**Calculated maximum zone-centre phonon frequency without LO shift and lattice parameter a across crystals of space group P-4m2 that contain sulfur**

The values of maximum zone-centre phonon frequency without LO shift and lattice parameter a in the table come from LDA calculations in GPAW on 7 crystals of space group P-4m2 that contain sulfur.

| crystal | max. phonon at Γ, no LO shift (cm⁻¹) | a (Å) |
|---|---|---|
| Hg2SeS | 237.55 | 4.21 |
| Cd2SeS | 263.56 | 4.15 |
| ZnBeS2 | 579.29 | 3.55 |
| HgSnS2 | 246.12 | 4.24 |
| Zn2SeS | 297.62 | 3.84 |
| BeHgS2 | 543.28 | 3.66 |
| Mg2SeS | 332.57 | 4.05 |

- Where the lattice parameter a is larger, the maximum zone-centre phonon frequency without LO shift is usually lower.
- HgSnS2 and Hg2SeS run against this tendency: HgSnS2 has the larger lattice parameter a of the two (4.24 Å against 4.21 Å), yet its maximum zone-centre phonon frequency without LO shift, 246.12 cm⁻¹, is higher than that of Hg2SeS, 237.55 cm⁻¹.
- At 4.24 Å, the lattice parameter a of HgSnS2 exceeds that of every other crystal here, and at 3.55 Å, the lattice parameter a of ZnBeS2 falls below all the rest.